## Table of band gaps for crystals that contain zinc

The following table gives calculated values for 8 crystals that contain zinc: the band gaps, obtained with revPBE in PySCF 2.15.1. These calculations use structures that had already been relaxed with PBEsol. The mean atomic mass is simply worked out from the formula, not obtained from the calculations.

```
crystal,structure,band gap (eV),mean atomic mass (u)
ZnSe,NiAs type,0.00,72
ZnSe,rock salt,0.00,72
TbZn2Ga,Heusler,0.00,90
ZnCuO2,P3m1,0.00,40
Ba2ZnTeO6,Fm-3m,0.55,56
ZnTe,zinc blende,1.41,96
ZnSe,zinc blende,1.43,72
Zn2GaAgS4,Pmn2_1,1.68,55
```

No clear connection between the mean atomic mass and the band gap can be read from this table.